The table covers 15 crystals of three elements. Each row gives the formation energy, effective hole mass and volume per atom as calculated with r2SCAN+D3(BJ)-ATM in the unnamed code.

```
crystal           formation energy (eV/atom)  hole mass (mₑ)  volume per atom (Å³)
MgZnSe2 (Pmc2_1)                     -1.1347             0.5                  24.2
Zr3HfO8 (P1)                         -3.7768             1.9                  11.3
MoTeSe (Pnma)                        -0.5154             1.2                  23.6
TaNbS5 (P1)                          -0.9264             1.6                  22.8
Mg4Zn3O7 (C2/m)                      -2.3991             1.4                   9.4
ZrHf3O8 (P1)                         -3.8022             1.9                  11.1
In5BN6 (P31m)                        -0.1624             0.2                  13.4
B6PN5 (Cm)                           -0.8370             0.3                   6.8
AlIn5N6 (P31m)                       -0.3716             0.2                  14.5
GaInS3 (R32)                         -0.7540             0.7                  20.0
Bi4S3O3 (C2)                         -0.7959             0.7                  21.7
LuGaO3 (R-3c)                        -2.9209             1.4                  10.7
MgGeN2 (I-42d)                       -0.7451             0.6                  11.6
V2Pd3S8 (P-3m1)                      -0.7369             1.1                  22.4
ZnSn3O4 (Fmm2)                       -1.3393             1.0                  16.9
```

There is a tendency for the formation energy to be lower where the effective hole mass is larger. MoTeSe has a larger effective hole mass than MgZnSe2 (1.2 mₑ vs. 0.5 mₑ), yet the formation energy of MoTeSe is higher: -0.5154 eV/atom vs. -1.1347 eV/atom. The trend also fails for V2Pd3S8 and B6PN5. For V2Pd3S8 the effective hole mass is 1.1 mₑ, against 0.3 mₑ for B6PN5, so its effective hole mass is larger. Its formation energy, however, is higher: -0.7369 eV/atom compared with -0.8370 eV/atom. For the 6 crystals that contain oxygen, the mean formation energy comes to -2.5057 eV/atom, compared with -0.6871 eV/atom for all other entries.